# Computed lattice parameter b and Poisson's ratio of crystals of space group F222

Each row is one of 8 crystals of space group F222. The columns hold the lattice parameter b and Poisson's ratio. We calculated them in MACE 0.3.16 with MACE-MPA-0.

```
crystal	b (Å)	Poisson's ratio
ZrWSi4	8.333	0.246
Na4SeSO8	10.205	0.276
TiTaSi2Ge2	8.444	0.218
Si3GeSn2	7.212	0.388
TiWSi4	8.167	0.226
HfTiSi4	8.414	0.244
HfWSi4	8.324	0.251
TiNbGe4	8.649	0.229
```

There is no clear link between the lattice parameter b and the Poisson's ratio here. Si3GeSn2 has the highest Poisson's ratio in the table, at 0.388. TiTaSi2Ge2 has the lowest Poisson's ratio, at 0.218.